The table lists work function and density of states near the Fermi level for 15 films that contain vanadium, calculated with PBE in GPAW. Before the calculations, each structure was relaxed with PBEsol.

| crystal | crystal structure | film | work function (eV) | DOS within 0.2 eV of the Fermi level (states/eV per atom) |
|---|---|---|---|---|
| V2CO(11-20) | R-3m | 7.3 Å | 3.93 | 0.840 |
| VZn2Au(110) | P4/mmm | 7.7 Å | 4.44 | 0.536 |
| VP(10-10) | NiAs type | 10.7 Å | 4.72 | 0.864 |
| VGe2Sb(11-20) | R3m | 5.4 Å | 4.18 | 0.489 |
| VNiPt(001) | – | 8 Å, Pt at the surface | 5.08 | 1.075 |
| VNiAg(001) | – | 8 Å, Ag at the surface | 4.38 | 0.859 |
| VS2(100) | rutile | 8.5 Å | 5.62 | 0.911 |
| TiV2W(110) | Heusler | 6.5 Å | 4.67 | 1.577 |
| TiVCN(11-20) | R3m | 4.4 Å | 3.95 | 0.527 |
| TiVSi4(110) | F222 | 8.1 Å | 4.13 | 0.641 |
| VSe(10-10) | NiAs type | 15.8 Å | 4.52 | 0.983 |
| ZrVP(100) | Pnma | 9.8 Å | 4.56 | 0.683 |
| VS(001) | Pnma | 5.7 Å | 4.45 | 0.872 |
| Ta2VC3(110) | I4/mmm | 8.7 Å | 3.70 | 0.465 |
| Ta2VN3(10-10) | – | 8 Å, V at the surface | 3.21 | 0.617 |

The largest work function is found for VS2(100) and the smallest work function for Ta2VN3(10-10), at 5.62 eV and 3.21 eV. A higher density of states near the Fermi level generally goes with a larger work function in this set. V2CO(11-20) departs from this. Its density of states near the Fermi level is higher than that of VZn2Au(110) (0.840 states/eV per atom against 0.536 states/eV per atom), yet its work function is smaller (3.93 eV against 4.44 eV). The mean work function is 3.86 eV for the 3 crystals that contain carbon and 4.50 eV for the remainder.